### Calculated outward shift of the neighbours, maximum gap near the Fermi level and maximum shift of a host atom of point defects in crystals that contain oxygen

Calculations with r2SCAN in the unnamed code gave the outward shift of the neighbours, maximum gap near the Fermi level and maximum shift of a host atom of 11 point defects in crystals that contain oxygen. The table shows the results.

| crystal | crystal structure | defect | mean outward shift of neighbours (Å) | max. gap near the Fermi level (eV) | max. shift of a host atom (Å) |
|---|---|---|---|---|---|
| MgZn5O6 | Cm | O vacancy (site 6 of 6), cell of 35 atoms | -0.135 | 2.14 | 0.2 |
| InBO3 | R-3c | O vacancy, cell of 39 atoms | -0.089 | 2.72 | 0.4 |
| MgZnO2 | Cm | O vacancy (site 5 of 8), cell of 31 atoms | -0.072 | 1.96 | 0.2 |
| K3Ta2NbO9 | P4/mmm | Nb-on-Ta antisite, cell of 30 atoms | 0.002 | 2.02 | 0.1 |
| Y2ScAlO6 | R3 | O vacancy (next to 1 Al, 1 Sc and 2 Y), cell of 39 atoms | 0.007 | 3.02 | 0.1 |
| Li3Al2GaO6 | C2/m | O vacancy (site 2 of 2), cell of 47 atoms | 0.014 | 4.40 | 0.4 |
| LaYNb2O8 | C2 | O vacancy (site 1 of 4), cell of 23 atoms | 0.014 | 2.80 | 0.2 |
| Mg3ZnO4 | Cmmm | Zn-on-Mg antisite (site 2 of 2), cell of 32 atoms | 0.023 | 3.96 | 0.0 |
| AgReO4 | I4_1/a | Ag vacancy, cell of 47 atoms | 0.067 | 2.58 | 0.1 |
| KLaHf2O6 | I-42m | La-on-Hf antisite, cell of 40 atoms | 0.183 | 4.44 | 0.3 |
| Al3InO6 | R3 | Al vacancy (site 1 of 3), cell of 39 atoms | 0.220 | 3.46 | 0.5 |

The La-on-Hf antisite in KLaHf2O6 has the largest maximum gap near the Fermi level in the table, 4.44 eV. The O vacancy in MgZnO2 has the smallest, 1.96 eV. The outward shift of the neighbours tends to follow the maximum gap near the Fermi level. When the maximum gap near the Fermi level is larger, the outward shift of the neighbours is mostly larger. The O vacancy in Y2ScAlO6 and the Ag vacancy in AgReO4 break the pattern. The maximum gap near the Fermi level is 3.02 eV for the O vacancy in Y2ScAlO6 and 2.58 eV for the Ag vacancy in AgReO4. The outward shift of the neighbours is 0.007 Å for the O vacancy in Y2ScAlO6 and 0.067 Å for the Ag vacancy in AgReO4, so that of the O vacancy in Y2ScAlO6 is smaller.